Computed Fermi velocity and Drude plasma energy across crystals of two elements

For 10 crystals of two elements, the Fermi velocity and Drude plasma energy were calculated in VASP at the rev-vdW-DF2 level and are listed below.

```
crystal,structure,mean Fermi velocity (×10⁵ m/s),Drude plasma energy (eV)
ZnAu,CsCl type,14.6,9.42
Al2Au,antifluorite,10.9,7.59
HfN,rock salt,10.7,9.21
TaC,rock salt,9.5,8.17
TiN,rock salt,7.0,7.68
AlRu,CsCl type,5.5,7.79
PtRu2,CdI2 type,5.1,7.96
PdS2,CdI2 type,4.4,3.42
AlIr,CsCl type,4.4,4.40
InRh,CsCl type,3.8,4.89
```

Crystals with a higher Fermi velocity mostly have a higher Drude plasma energy as well, though not in every case. One exception: Al2Au has the higher Fermi velocity (10.9 ×10⁵ m/s against 5.1 ×10⁵ m/s for PtRu2), yet its Drude plasma energy (7.59 eV) is lower than that of PtRu2 (7.96 eV). Mean Drude plasma energy: 8.35 eV for the 3 crystals that have the rock-salt structure, 6.50 eV for all others.